## Table of mean nearest-neighbour distance and transverse speed of sound for crystals of space group P-43m that contain selenium

The table below contains 14 crystals of space group P-43m that contain selenium, together with their mean nearest-neighbour distance and transverse speed of sound as calculated in VASP 6.6.1 with PBEsol. The mean atomic mass follows from the chemical formula alone and is not a result of the calculations.

| crystal | mean nearest-neighbour distance (Å) | transverse speed of sound (km/s) | mean atomic mass (u) |
|---|---|---|---|
| MnBe3Se4 | 2.277 | 2.732 | 50 |
| Zn3BeSe4 | 2.323 | 2.537 | 65 |
| Cu3PSe4 | 2.353 | 2.067 | 67 |
| Mn4Se3S | 2.436 | 1.755 | 61 |
| Zn3HgSe4 | 2.476 | 1.950 | 89 |
| Mg4Se3S | 2.505 | 2.286 | 46 |
| Zn4Te3Se | 2.535 | 2.086 | 90 |
| Cd4Se3S | 2.577 | 1.691 | 90 |
| Hg4Se3S | 2.600 | 1.348 | 134 |
| Mg4Te3Se | 2.673 | 1.828 | 70 |
| Hg3PbSe4 | 2.707 | 0.896 | 141 |
| Cd4Te3Se | 2.721 | 1.573 | 114 |
| Hg4Te3Se | 2.741 | 1.312 | 158 |
| KNa7Se4 | 2.952 | 2.175 | 43 |

Among these crystals, the transverse speed of sound of MnBe3Se4 is the highest, at 2.732 km/s. That of Hg3PbSe4 is the lowest, at 0.896 km/s. On the whole, a higher transverse speed of sound goes together with a lower mean atomic mass in this table. One exception concerns Zn4Te3Se and Mn4Se3S. The transverse speed of sound is higher for Zn4Te3Se (2.086 km/s) than for Mn4Se3S (1.755 km/s), while the mean atomic mass of Zn4Te3Se, at 90 u, is higher than that of Mn4Se3S, at 61 u. The tendency is also not followed by MnBe3Se4 relative to KNa7Se4. At 2.732 km/s, the transverse speed of sound of MnBe3Se4 is higher than that of KNa7Se4 (2.175 km/s), whereas the mean atomic mass of MnBe3Se4, at 50 u, is higher than that of KNa7Se4, at 43 u.